Table 1 gives calculated values of densities of states near the Fermi level for 13 crystals that contain tin. The calculations used PBE+rVV10L and were run in VASP. The geometries used here come from an earlier relaxation with PBE. The column of mean atomic masses is derived from the formulas, not from the calculations.

| crystal | mean atomic mass (u) | DOS within 0.2 eV of the Fermi level (states/eV per atom) |
|---|---|---|
| MgCu2SnS4 (P-3m1) | 49.8 | 0.65 |
| SnGeSiC (P3m1) | 57.9 | 0.07 |
| MnFe5Ge2Sn2 (Cm) | 71.7 | 0.53 |
| Ge7Sn (Pmm2) | 78.4 | 0.05 |
| Ge7Sn (Cm) | 78.4 | 0.05 |
| Ni3SnPbS2 (R-3m) | 80.9 | 0.52 |
| GeSn (R-3m) | 95.7 | 0.06 |
| GeSn (Imm2) | 95.7 | 0.06 |
| Zn2SnTe3 (I4/mmm) | 105.4 | 0.31 |
| Cd2SnTe3 (I4/mmm) | 121.1 | 0.28 |
| CuAuSn2 (Pmma) | 124.5 | 0.36 |
| CuAgAu2Sn2 (Immm) | 133.8 | 0.35 |
| AuSn4 (Ccce) | 134.4 | 0.45 |

A mean density of states near the Fermi level of 0.14 states/eV per atom is found for the 6 crystals that contain germanium. The other crystals give a mean of 0.42 states/eV per atom. Within this table, the density of states near the Fermi level and the mean atomic mass show no evident correlation.